Crystals of space group I4/mmm that contain manganese and their maximum atomic spin moments

This page gathers maximum atomic spin moments for 12 crystals of space group I4/mmm that contain manganese. None of these numbers are measured. They come from WC calculations run in FLEUR. All structures used here were first relaxed with PBE. We list the mean atomic mass for reference. It is obtained from the formula alone.

```
crystal   max. spin moment of an atom (μB)  mean atomic mass (u)
MnFe3Ni4                               2.9                  57.2
MnNi2Pd                                3.5                  69.7
MnPd3                                  4.0                  93.5
Sr2MnO4                                2.5                  42.0
MnFeNi2                                3.1                  57.0
LaMn2Si2                               1.9                  61.0
MnNi4Cu3                               3.2                  60.0
Mn2NiPt                                3.6                  90.9
MnNi2                                  3.2                  57.4
MnNi4Ag3                               3.6                  76.7
Mn2Ni                                  1.1                  56.2
Mn                                     1.8                  54.9
```

The largest maximum atomic spin moment in the table belongs to MnPd3 (4.0 μB). The smallest maximum atomic spin moment belongs to Mn2Ni (1.1 μB). Crystals with a higher mean atomic mass tend to have a larger maximum atomic spin moment as well, though not in every case.

An example that breaks the pattern: LaMn2Si2 (mean atomic mass 61.0 u, maximum atomic spin moment 1.9 μB) and MnFeNi2 (mean atomic mass 57.0 u, maximum atomic spin moment 3.1 μB). Although the mean atomic mass of LaMn2Si2 is higher, its maximum atomic spin moment is smaller. We see the same kind of exception with Mn2Ni and Sr2MnO4. With 56.2 u, Mn2Ni has a higher mean atomic mass than Sr2MnO4 at 42.0 u, but Mn2Ni has a maximum atomic spin moment of 1.1 μB, which is smaller than the 2.5 μB found for Sr2MnO4. LaMn2Si2 and MnNi4Cu3 almost match in mean atomic mass, at 61.0 u and 60.0 u, but differ clearly in maximum atomic spin moment, at 1.9 μB and 3.2 μB.